Using VASP and r2SCAN, the density and band gap were calculated for 8 crystals that contain hydrogen, as listed in the table below. Unlike the other columns, the mean atomic mass is not computed but simply read off from the formula.

| crystal | structure | density (g/cm³) | mean atomic mass (u) | band gap (eV) |
|---|---|---|---|---|
| Nb3Au2H | I-4m2 | 12.049 | 112.28 | 0.00 |
| SrAl2H2 | P-3m1 | 2.848 | 28.72 | 0.00 |
| NaH | P4/mmm | 1.586 | 12.00 | 1.51 |
| HBr | I4/mmm | 2.788 | 40.46 | 1.72 |
| CsH | zinc blende | 2.606 | 66.96 | 3.15 |
| SrH2O2 | Pnma | 3.491 | 24.33 | 4.77 |
| KB3H8 | Cmcm | 1.137 | 6.63 | 6.23 |
| BeH2O2 | P2_12_12_1 | 1.995 | 8.61 | 6.35 |

A larger band gap tends to come with a lower mean atomic mass in this table. CsH and SrAl2H2 go against this: CsH has a band gap of 3.15 eV and SrAl2H2 one of 0.00 eV, but the mean atomic mass is 66.96 u for CsH and 28.72 u for SrAl2H2, so that of CsH is higher.